I calculated the minimum optical phonon frequency, lattice parameter a, band gap and density of 10 crystals of space group Fm-3m that contain oxygen with PBEsol in VASP 6.6.1. The results are in the table.

| crystal | min. optical phonon at Γ (cm⁻¹) | a (Å) | band gap (eV) | density (g/cm³) |
|---|---|---|---|---|
| PbAsO3 | -153.9 | 7.91 | 0.5 | 8.86 |
| TiTaSn2O6 | -116.1 | 7.94 | 0.0 | 7.46 |
| Ba2HfPbO6 | -98.3 | 8.41 | 2.3 | 8.44 |
| ZrSnPb2O6 | -171.4 | 8.21 | 2.5 | 8.63 |
| Ba2CdWO6 | -106.0 | 8.33 | 3.0 | 7.65 |
| Ba2InSbO6 | -68.0 | 8.27 | 0.9 | 7.12 |
| YNbCd2O6 | -312.4 | 8.23 | 0.0 | 5.99 |
| Ba2NbInO6 | -38.7 | 8.27 | 3.6 | 6.80 |
| Sr2HfGeO6 | -96.0 | 7.88 | 4.6 | 7.10 |
| Ba2TaInO6 | -41.1 | 8.28 | 4.3 | 7.81 |

Crystals with a higher minimum optical phonon frequency mostly have a larger band gap as well, though not without exceptions. Ba2InSbO6 and Ba2CdWO6 go against this. The minimum optical phonon frequency of Ba2InSbO6 is higher (-68.0 cm⁻¹ against -106.0 cm⁻¹), but its band gap is smaller (0.9 eV against 3.0 eV).

Read any negative phonon frequency in the table as imaginary. An imaginary frequency means the structure is not stable in this form.